## Computed effective electron mass, volume per atom and maximum zone-centre phonon frequency without LO shift for a set of crystals of space group Amm2

For 6 crystals of space group Amm2, the effective electron mass, volume per atom and maximum zone-centre phonon frequency without LO shift listed here were obtained from calculations with r2SCAN, carried out in the unnamed code. The column of mean atomic mass is derived from the chemical formulae rather than from the calculations.

```
crystal    electron mass (mₑ)  volume per atom (Å³)  max. phonon at Γ, no LO shift (cm⁻¹)  mean atomic mass (u)
In4AsP3                  0.06                  26.4                                322.07                 78.39
BaCaHf2O6                0.71                  14.2                                795.72                 63.04
BaSrZr2O6                0.52                  14.6                                759.33                 50.34
SrTi2PbO6                0.80                  12.3                                724.90                 48.65
SnPN3                    0.51                  13.7                               1097.68                 38.34
SrCaTi2O6                0.69                  11.8                                788.00                 31.94
```

In general, a larger volume per atom is accompanied by a higher mean atomic mass, though the relation is not strict. An exception is found in BaSrZr2O6 and BaCaHf2O6. The volume per atom of BaSrZr2O6 is larger (14.6 Å³ against 14.2 Å³), but its mean atomic mass, at 50.34 u, is lower than that of BaCaHf2O6, at 63.04 u. Of the crystals listed, 3 contain strontium. Their mean volume per atom is 12.9 Å³, compared with 18.1 Å³ for the others. The values of volume per atom lie between 11.8 Å³, found for SrCaTi2O6, and 26.4 Å³, found for In4AsP3.